Band gaps of crystals of space group P-4m2

Calculations with r2SCAN in VASP give the band gaps of the 6 crystals of space group P-4m2 listed in the table below. Before these calculations were made, the structures were relaxed with rev-vdW-DF2, a different method. One column stands apart: the mean atomic mass is fixed by the formula and is not a result of the calculations.

```
crystal	band gap (eV)	mean atomic mass (u)
SiGeO4	3.5	27.5
TiGeO4	2.5	30.7
ZrGeO4	1.4	38.0
MnFeSe2	0.0	67.2
CrTl2Co3Se4	0.0	95.3
Zn3CrTl2Se4	0.0	97.3
```

On the whole, the mean atomic mass is lower where the band gap is larger. This is a tendency, not a strict law. Averaged over the 3 crystals that contain selenium, the band gap comes to 0.0 eV, compared with 2.5 eV for the rest.